Films that contain silicon: calculated work function, mean nearest-neighbour distance and surface energy

Here I report calculated work function, mean nearest-neighbour distance and surface energy for 10 films that contain silicon. All values come from r2SCAN+D3(BJ) calculations carried out in the unnamed code.

| crystal | crystal structure | film | work function (eV) | mean nearest-neighbour distance (Å) | surface energy (J/m²) |
|---|---|---|---|---|---|
| SrSi2(001) | P4_132 | 8.2 Å | 3.61 | 2.59 | 1.10 |
| SiC(100) | C2/m | 5.0 Å | 4.49 | 1.68 | 2.14 |
| Zr3Si(110) | P4_2/n | 7.7 Å | 3.36 | 2.75 | 2.13 |
| ZrTiSi2(010) | Pmn2_1 | 20.1 Å | 2.51 | 2.51 | 2.94 |
| WSi2(0001) | P6_422 | 11.1 Å | 4.20 | 2.49 | 2.52 |
| W2MoSi6(001) | C222 | 13.2 Å | 4.19 | 2.49 | 2.58 |
| TiSi2(110) | Fddd | 8.2 Å | 4.01 | 2.49 | 2.74 |
| Zr2SiGe(100) | Pmn2_1 | 11.5 Å | 3.48 | 2.60 | 2.04 |
| MoSi2(11-20) | P6_222 | 3.8 Å | 4.48 | 2.47 | 2.64 |
| VSi2(11-20) | P6_222 | 9.8 Å | 4.32 | 2.44 | 2.84 |

In general, the work function is smaller where the mean nearest-neighbour distance is larger, although the trend is not strict. An exception is found for Zr2SiGe(100) and ZrTiSi2(010): the mean nearest-neighbour distance of Zr2SiGe(100) is larger (2.60 Å against 2.51 Å), yet its work function is larger (3.48 eV against 2.51 eV).